## Crystals of space group P31m: minimum optical phonon frequency, effective hole mass, formation energy and minimum direct gap

Below are the minimum optical phonon frequency, effective hole mass, formation energy and minimum direct gap of 13 crystals of space group P31m. They come from PBEsol calculations in the unnamed code.

```
crystal      min. optical phonon at Γ (cm⁻¹)  hole mass (mₑ)  formation energy (eV/atom)  minimum direct gap (eV)
Al2Ga3InAs6                               52            0.11                     -0.3218                      0.4
GaIn5P6                                   53            0.16                     -0.2314                      0.7
Al5InSb6                                  41            0.18                     -0.1067                      0.8
Ga6AsN5                                  110            0.34                     -0.3993                      1.0
Pb6Te3SeS2                               -39            0.44                     -0.2717                      1.0
Zn5CdTe6                                  37            0.21                     -0.3895                      1.1
AlGa3In2N6                               117            0.39                     -0.5016                      1.2
Mg3Zn2CdTe6                               35            0.28                     -0.5954                      1.3
Al5InAs6                                  59            0.24                     -0.3914                      1.5
Mg3Zn2CdSe6                               47            0.33                     -0.9157                      1.5
Al5InP6                                   82            0.39                     -0.5130                      2.1
Be5CdTe6                                  54            0.33                     -0.3338                      2.3
Rb3As5O9                                 -33            1.85                     -1.4513                      3.1
```

A trend links the two properties. When the formation energy is higher, the minimum direct gap is usually smaller. Compare Be5CdTe6 with AlGa3In2N6. The formation energy of Be5CdTe6 is higher, at -0.3338 eV/atom against -0.5016 eV/atom. But its minimum direct gap is larger, at 2.3 eV against 1.2 eV.

The table lists phonon frequencies. A negative value stands for an imaginary frequency. Such a mode shows that the structure is unstable in this form.